The following table gives calculated values for the band gaps of 13 crystals of space group R-3c that contain oxygen. The calculations were carried out in Quantum ESPRESSO with r2SCAN. The geometry of each crystal was fixed in advance by a relaxation with PBEsol. We should point out that the mean atomic mass is simply obtained from the formula and was not calculated.

| crystal | band gap (eV) | mean atomic mass (u) |
|---|---|---|
| Al2O3 | 6.9 | 20 |
| CaCO3 | 5.8 | 20 |
| ZnCO3 | 4.4 | 25 |
| LiNO3 | 3.6 | 14 |
| NaNO3 | 3.6 | 17 |
| LiTaO3 | 3.4 | 47 |
| CdCO3 | 3.3 | 34 |
| AgNO3 | 1.9 | 34 |
| TaAgO3 | 1.9 | 67 |
| TaCuO3 | 0.8 | 58 |
| LaNiO3 | 0.0 | 49 |
| YNiO3 | 0.0 | 39 |
| NaMoO3 | 0.0 | 33 |

There is a general tendency for the band gap to be smaller where the mean atomic mass is higher. Not every crystal fits this picture. For LiTaO3 the mean atomic mass is 47 u, which is higher than the 33 u of NaMoO3, but for NaMoO3 the band gap is 0.0 eV, and that of LiTaO3, 3.4 eV, is larger.